# Calculated Young's modulus and bulk modulus for crystals of space group I-4m2

For 15 crystals of space group I-4m2, the table gives the Young's modulus and bulk modulus as calculated with PET-OMat-S+D3(BJ) in UPET.

\begin{tabular}{lrr}
\hline
crystal & Young's modulus (GPa) & bulk modulus (GPa) \\
\hline
Hg5TeSe4 & 36.44 & 46 \\
MnHg2S3 & 32.84 & 57 \\
ZnHg2Te3 & 39.76 & 42 \\
Al2InSbAs2 & 76.98 & 60 \\
Cd2HgTe3 & 27.67 & 38 \\
MgCd4TeS4 & 39.33 & 54 \\
AlIn4As5 & 70.71 & 57 \\
Mg5TeSe4 & 37.22 & 46 \\
AlGa2SbAs2 & 87.56 & 62 \\
ZnHg2Se3 & 45.13 & 52 \\
Al2GaSbP2 & 93.55 & 71 \\
Cs5SrCaP3 & 28.24 & 21 \\
GaIn2As2P & 74.11 & 61 \\
MgZn2Te2Se & 48.82 & 48 \\
Al5As2P3 & 111.22 & 82 \\
\hline
\end{tabular}

- The highest Young's modulus belongs to Al5As2P3 at 111.22 GPa, the lowest Young's modulus to Cd2HgTe3 at 27.67 GPa.
- On the whole, the Young's modulus is higher where the bulk modulus is higher.
- MnHg2S3 and ZnHg2Te3 are an exception. With 57 GPa against 42 GPa, MnHg2S3 has the higher bulk modulus, yet its Young's modulus of 32.84 GPa is lower than the 39.76 GPa of ZnHg2Te3.
- The 5 crystals that contain aluminium have a mean Young's modulus of 88.00 GPa, the others one of 40.96 GPa.

Some of these crystals exist only on paper, and calculations like these cannot tell whether all of them can be made.